We calculated mean nearest-neighbour distance and formation energy for 6 crystals of space group Pmmn. The method was PET-MAD-S 1.6+D3(BJ) and the program was UPET 0.3.1. The results are collected in the table below.

| crystal | mean nearest-neighbour distance (Å) | formation energy (eV/atom) |
|---|---|---|
| CaMgF4 | 2.129 | -3.98 |
| CaCdF4 | 2.328 | -3.42 |
| Sc4AlGaN6 | 2.131 | -1.78 |
| TiIN | 2.271 | -1.52 |
| Na4SeS | 2.812 | -1.32 |
| WMoSe4 | 2.521 | -0.69 |

On the whole, a larger mean nearest-neighbour distance goes with a higher formation energy in this table. A few crystals may not follow this. CaCdF4 and Sc4AlGaN6 go against this tendency. CaCdF4 has the larger mean nearest-neighbour distance of the two (2.328 Å and 2.131 Å), but its formation energy of -3.42 eV/atom is lower than that of Sc4AlGaN6, which is -1.78 eV/atom. A useful pair is CaMgF4 and Sc4AlGaN6. Their mean nearest-neighbour distance is almost equal (2.129 Å and 2.131 Å), but the formation energy is -3.98 eV/atom for CaMgF4 and -1.78 eV/atom for Sc4AlGaN6.